**Summary of calculated density, volume per atom and minimum direct gap in crystals of space group I4/mmm**

We calculated the density, volume per atom and minimum direct gap of 7 crystals of space group I4/mmm with SCAN, using VASP 6.6.1, and collect the results here. The column with the mean atomic mass needs no calculation, since it follows from the formula.

```json
[
  {"crystal": "CaC2", "density (g/cm³)": 2.229, "volume per atom (Å³)": 15.92, "mean atomic mass (u)": 21.4, "minimum direct gap (eV)": 2.715},
  {"crystal": "Sr4Sb2O", "density (g/cm³)": 4.723, "volume per atom (Å³)": 30.64, "mean atomic mass (u)": 87.1, "minimum direct gap (eV)": 1.426},
  {"crystal": "Ta2O5", "density (g/cm³)": 5.613, "volume per atom (Å³)": 18.68, "mean atomic mass (u)": 63.1, "minimum direct gap (eV)": 2.053},
  {"crystal": "Ba2TiO4", "density (g/cm³)": 5.957, "volume per atom (Å³)": 15.39, "mean atomic mass (u)": 55.2, "minimum direct gap (eV)": 2.351},
  {"crystal": "Ba2ZrO4", "density (g/cm³)": 5.996, "volume per atom (Å³)": 17.01, "mean atomic mass (u)": 61.4, "minimum direct gap (eV)": 3.782},
  {"crystal": "Sr2HfO4", "density (g/cm³)": 6.590, "volume per atom (Å³)": 15.04, "mean atomic mass (u)": 59.7, "minimum direct gap (eV)": 4.360},
  {"crystal": "Ba2HfO4", "density (g/cm³)": 7.385, "volume per atom (Å³)": 16.61, "mean atomic mass (u)": 73.9, "minimum direct gap (eV)": 3.984}
]
```

Crystals with a higher mean atomic mass mostly have a larger volume per atom as well, though the trend is not strict. Compare Sr2HfO4 and CaC2. The mean atomic mass is higher for Sr2HfO4 (59.7 u against 21.4 u), but the volume per atom of Sr2HfO4 is smaller (15.04 Å³ against 15.92 Å³), contrary to the trend. In the series Ba2TiO4 15.39 Å³, Ba2ZrO4 17.01 Å³, Ba2HfO4 16.61 Å³, with one element changing down its group, the volume per atom does not follow a single direction.